Calculations with rSCAN in GPAW 26.7.0 provided the band gaps of the 8 crystals of space group Cmmm that contain oxygen collected in the following table. Prior to these calculations, the structures were relaxed with PBE. The mean atomic mass follows from the formula of each compound and is included for reference, not as a calculated result.

```
crystal  band gap (eV)  mean atomic mass (u)
Si3GeO8           4.27                  23.7
SiSn3O8           1.64                  42.7
TiSiO4            1.48                  23.3
HfSiO4            2.42                  45.1
SiGeO4            3.36                  27.5
Hf3GeO8           2.89                  61.3
SiCO4             2.15                  17.3
ZrSiO4            1.94                  30.6
```

Among the crystals in the table, Si3GeO8 has the largest band gap, at 4.27 eV, and TiSiO4 has the smallest band gap, at 1.48 eV. Within this table, the band gap and the mean atomic mass show no clear relation to each other.